Minimum optical phonon frequency, mean nearest-neighbour distance and maximum zone-centre phonon frequency without LO shift across crystals of space group Fm-3m

For this table we took 13 crystals of space group Fm-3m and ran r2SCAN calculations in the unnamed plane-wave code to get their minimum optical phonon frequency, mean nearest-neighbour distance and maximum zone-centre phonon frequency without LO shift.

```
crystal,min. optical phonon at Γ (cm⁻¹),mean nearest-neighbour distance (Å),"max. phonon at Γ, no LO shift (cm⁻¹)"
Ca2SiGeO6,-174,1.950,918.58
KLaTi2O6,-143,2.112,842.95
MgPb2TeO6,-104,2.117,769.76
Ba2NiMoO6,125,2.129,763.62
Ba2TaFeO6,126,2.179,787.77
Ba2ZrSnO6,83,2.248,776.17
BaCaZr2O6,-191,2.253,843.64
Cs2NaMoF6,76,2.308,504.90
Cs2LiLaF6,74,2.380,438.94
Ni3Sn,165,2.539,239.41
Ag2SeBr6,-82,2.771,226.89
Hf3Sn,92,3.026,159.43
Li3Y,227,3.132,323.18
```

As a tendency rather than a strict rule, the crystals with the higher maximum zone-centre phonon frequencies without LO shift had the smaller mean nearest-neighbour distances. BaCaZr2O6 and MgPb2TeO6 were among the cases that broke the trend. With 843.64 cm⁻¹, BaCaZr2O6 had a maximum zone-centre phonon frequency without LO shift that was higher than the 769.76 cm⁻¹ of MgPb2TeO6, and still its mean nearest-neighbour distance of 2.253 Å was larger than the 2.117 Å of MgPb2TeO6. Likewise, when we put Ba2ZrSnO6 next to Ba2NiMoO6, Ba2ZrSnO6 had the higher maximum zone-centre phonon frequency without LO shift at 776.17 cm⁻¹ compared with 763.62 cm⁻¹, but for mean nearest-neighbour distance it was the other way round from what the trend suggested, with 2.248 Å for Ba2ZrSnO6 being larger than 2.129 Å for Ba2NiMoO6. Looking down the maximum zone-centre phonon frequency without LO shift column, Ca2SiGeO6 came out on top with 918.58 cm⁻¹, while Hf3Sn was at the other end with 159.43 cm⁻¹.

A negative entry in the phonon table was our way of marking an imaginary frequency. We took any such entry to mean the structure was not stable in this form. We should keep in mind that calculations of this kind do not settle whether all of these crystals can be made. Some are known only on paper.